## Maximum shift of a host atom and outward shift of the neighbours of point defects in crystals that contain silicon

Listed below are 9 point defects in crystals that contain silicon. Their maximum shift of a host atom and outward shift of the neighbours were calculated in LAMMPS with Tersoff.

```
crystal,crystal structure,defect,max. shift of a host atom (Å),mean outward shift of neighbours (Å)
SiGe5,C222_1,"Ge-on-Si antisite, cell of 24 atoms",0.0,0.03
SiGe,Cm,"Si-on-Ge antisite (site 3 of 5), cell of 30 atoms",0.0,-0.03
SiGe7,Amm2,"Ge vacancy (site 4 of 5), cell of 31 atoms",0.1,0.10
Si5Ge7,P3m1,"Ge vacancy (site 5 of 7), cell of 47 atoms",0.2,0.08
Si5Ge3,Pmm2,"Ge vacancy (site 3 of 3), cell of 31 atoms",0.2,0.17
SiGe3,P-4m2,"Ge vacancy (next to 2 Ge and 2 Si), cell of 31 atoms",0.2,0.15
SiO2,Ima2,"Si vacancy, cell of 35 atoms",0.2,0.03
SiC,R3m,"Si-on-C antisite (site 3 of 5), cell of 40 atoms",0.2,0.11
Si3C,P3m1,"Si-on-C antisite (site 1 of 3), cell of 36 atoms",0.4,0.33
```

Crystals with a larger outward shift of the neighbours mostly have a larger maximum shift of a host atom. The Ge vacancy in SiGe7 and the Si vacancy in SiO2 go against this. The Ge vacancy in SiGe7 has the larger outward shift of the neighbours (0.10 Å against 0.03 Å) but a smaller maximum shift of a host atom (0.1 Å against 0.2 Å).